Calculated surface energy, electron affinity, ionisation energy and minimum direct gap for films that contain carbon

This page collects 10 films that contain carbon together with their surface energy, electron affinity, ionisation energy and minimum direct gap, which we calculated with PBEsol using VASP.

\begin{tabular}{lrrrrrr}
\hline
crystal & crystal structure & film & surface energy (J/m²) & electron affinity (eV) & ionisation energy (eV) & minimum direct gap (eV) \\
\hline
CsCSN(100) & Pnma & 7.9 Å & 0.106 & 1.29 & 5.467 & 4.235 \\
Rb2CO3(10-11) & P6\_3/mcm & 6.1 Å & 0.217 & 0.82 & 3.316 & 2.517 \\
BaCO3(100) & C2/m & 10.1 Å & 0.360 & 1.40 & 5.262 & 3.862 \\
KCaCO3F(11-20) & P-6m2 & 12.7 Å & 0.458 & 1.69 & 5.807 & 4.119 \\
GeSnPbC(11-20) & P3m1 & 4.0 Å & 0.503 & 4.05 & 4.489 & 0.491 \\
ScAlTeC(11-20) & R3m & 15.2 Å & 0.590 & 4.11 & 4.574 & 0.521 \\
KLaC2O6(010) & C2/m & 7.6 Å & 0.657 & 2.98 & 6.589 & 3.643 \\
Si4GeC3(010) & Cm & 8.0 Å & 1.129 & 4.29 & 4.820 & 0.839 \\
Si3GeC2(100) & Imm2 & 7.8 Å & 1.655 & 5.01 & 5.164 & 0.251 \\
TiSiC2(11-20) & P6\_3mc & 6.3 Å & 2.003 & 3.53 & 4.227 & 0.937 \\
\hline
\end{tabular}

The highest surface energy in the table belongs to TiSiC2(11-20) (2.003 J/m²), and the lowest to CsCSN(100) (0.106 J/m²). Sorting the table by electron affinity shows the surface energy mostly rising with it, so crystals with a larger electron affinity usually have a higher surface energy.

One exception to this is GeSnPbC(11-20), which has a larger electron affinity than KLaC2O6(010) (4.05 eV against 2.98 eV), yet its surface energy of 0.503 J/m² is lower than the 0.657 J/m² of KLaC2O6(010). Likewise, ScAlTeC(11-20) has a larger electron affinity than TiSiC2(11-20), with 4.11 eV against 3.53 eV, and still its surface energy of 0.590 J/m² is lower than the 2.003 J/m² found for TiSiC2(11-20). Taken as a group, the 3 crystals that contain silicon have a mean surface energy of 1.596 J/m², the others one of 0.413 J/m².